**Maximum gap near the Fermi level, change in volume per atom and distance to the site's neighbours of point defects in crystals that contain silicon**

The table below lists the maximum gap near the Fermi level, change in volume per atom and distance to the site's neighbours of 8 point defects in crystals that contain silicon, all calculated with GFN1-xTB in tblite 0.8.0.

```json
[
  {"crystal": "Si2Ge", "crystal structure": "Cm", "defect": "12.5% P", "max. gap near the Fermi level (eV)": 0.234, "change in volume (%)": -2.5, "mean distance to neighbours (Å)": 2.402},
  {"crystal": "Si5Ge7", "crystal structure": "Cm", "defect": "6.67% P", "max. gap near the Fermi level (eV)": 0.318, "change in volume (%)": -0.8, "mean distance to neighbours (Å)": 2.447},
  {"crystal": "Si9Ge5", "crystal structure": "R3m", "defect": "3.7% Sb", "max. gap near the Fermi level (eV)": 0.293, "change in volume (%)": 0.6, "mean distance to neighbours (Å)": 2.639},
  {"crystal": "SiC", "crystal structure": "wurtzite", "defect": "B-doped, −0.75% biaxial strain in the (0001) plane, cell of 36 atoms", "max. gap near the Fermi level (eV)": 2.304, "change in volume (%)": -1.0, "mean distance to neighbours (Å)": 1.744},
  {"crystal": "Si4SnC5", "crystal structure": "P3m1", "defect": "P-doped, cell of 30 atoms", "max. gap near the Fermi level (eV)": 1.517, "change in volume (%)": 4.5, "mean distance to neighbours (Å)": 2.203},
  {"crystal": "Si5GeN8", "crystal structure": "R-3m", "defect": "Ga-doped, cell of 28 atoms", "max. gap near the Fermi level (eV)": 1.750, "change in volume (%)": 1.7, "mean distance to neighbours (Å)": 2.062},
  {"crystal": "SiGe", "crystal structure": "Cm", "defect": "P-doped, cell of 36 atoms", "max. gap near the Fermi level (eV)": 0.330, "change in volume (%)": -0.9, "mean distance to neighbours (Å)": 2.468},
  {"crystal": "Si3Ge5", "crystal structure": "P3m1", "defect": "As-doped, cell of 32 atoms", "max. gap near the Fermi level (eV)": 0.226, "change in volume (%)": -0.5, "mean distance to neighbours (Å)": 2.539}
]
```

B-doped SiC gave the largest maximum gap near the Fermi level of all the crystals listed (2.304 eV), and As-doped Si3Ge5 gave the smallest maximum gap near the Fermi level (0.226 eV). On the whole, the maximum gap near the Fermi level was smaller where the distance to the site's neighbours was larger, although the tendency was not strict. Against this tendency, P-doped SiGe had a larger distance to the site's neighbours than Si2Ge with 12.5% P (2.468 Å against 2.402 Å) but a maximum gap near the Fermi level that was larger (0.330 eV against 0.234 eV).